# A comparison of estimated Vickers hardness, band gap and Poisson's ratio across crystals that contain aluminium

The estimated Vickers hardness, band gap and Poisson's ratio of 15 crystals that contain aluminium are given in the table below. None of these values is measured: each was calculated with PBEsol in VASP 6.6.1.

| crystal | estimated Vickers hardness (GPa) | band gap (eV) | Poisson's ratio |
|---|---|---|---|
| AlN (P4_2/mnm) | 14.63 | 3.8 | 0.282 |
| Al4GaInP6 (C222) | 6.66 | 1.5 | 0.274 |
| Al3InP4 (P-4m2) | 6.29 | 1.4 | 0.282 |
| AlGa2AsP2 (Imm2) | 7.17 | 1.4 | 0.253 |
| Al2AsP (I-42d) | 6.42 | 1.4 | 0.273 |
| Al4Sb3As (P-4m2) | 4.63 | 0.8 | 0.274 |
| AlGa3SbAs3 (Pmm2) | 5.86 | 0.3 | 0.252 |
| Al2InP2N (I-4m2) | 6.65 | 0.3 | 0.304 |
| Al4Sb3P (R3m) | 4.68 | 0.2 | 0.276 |
| AlGaSbP (Pmm2) | 5.61 | 0.2 | 0.263 |
| Al6Sb2AsP3 (P3m1) | 5.62 | 0.2 | 0.274 |
| AlGa2SbAs2 (P3m1) | 5.40 | 0.0 | 0.268 |
| AlGa2In3Sb6 (P31m) | 3.57 | 0.0 | 0.281 |
| AlIn3SbAs3 (P3m1) | 3.73 | 0.0 | 0.302 |
| Al4As3N (P-43m) | 6.92 | 0.0 | 0.283 |

No clear trend links the Poisson's ratio to the band gap in this set of results. The Poisson's ratio is highest for Al2InP2N, at 0.304, and lowest for AlGa3SbAs3, at 0.252.